Calculated with PBEsol in GPAW 26.7.0: density and volume per atom for 8 crystals of space group P-3m1.

```
crystal     density (g/cm³)  volume per atom (Å³)
Ge2C                   5.72                  15.2
Cs2TiF6                4.36                  18.1
CoIr                  16.65                  12.5
Rb2CuSbCl6             3.50                  27.0
Ni2Pt3                16.35                  14.3
ZnAl2                  4.24                  15.6
HfCu2P2                8.15                  15.0
Al6Cu2Ru               4.47                  16.1
```

A larger volume per atom generally goes with a lower density here, though not in every case. One exception: the volume per atom of Cs2TiF6 is larger than that of ZnAl2, 18.1 Å³ against 15.6 Å³, yet its density, 4.36 g/cm³, is higher than 4.24 g/cm³.